A survey of ionisation energy, surface energy and minimum direct gap in films with (11-20) faces

Calculations with r2SCAN in the unnamed plane-wave code supplied the ionisation energy, surface energy and minimum direct gap for the 8 films with (11-20) faces listed here.

```
crystal            crystal structure    film  ionisation energy (eV)  surface energy (J/m²)  minimum direct gap (eV)
CoAgO2(11-20)                   R-3m   8.5 Å                     4.8                    1.7                    0.609
AlGaAsN(11-20)                  P3m1  10.6 Å                     4.7                   -0.2                    0.637
GaCuO2(11-20)                   R-3m   5.9 Å                     4.8                    1.1                    1.007
In3AsP2(11-20)                  P3m1   6.3 Å                     5.3                    0.7                    1.150
AlGaSbP(11-20)                   R3m   8.3 Å                     5.3                    0.6                    1.484
Pb5Te2Se2S(11-20)                R3m   4.4 Å                     5.0                    0.2                    1.789
ScInO3(11-20)                    R3c   5.5 Å                     6.7                    1.5                    2.506
Al2O3(11-20)                     R3m   9.0 Å                     7.0                    1.7                    4.269
```

Read row by row, the table suggests that the ionisation energy mostly follows the minimum direct gap upward. One departure from the rule concerns Pb5Te2Se2S(11-20) and In3AsP2(11-20). Although Pb5Te2Se2S(11-20) has the larger minimum direct gap (1.789 eV, compared with 1.150 eV), its ionisation energy of 5.0 eV is lower than the 5.3 eV of In3AsP2(11-20). The minimum direct gap ranges from 0.609 eV for CoAgO2(11-20) to 4.269 eV for Al2O3(11-20).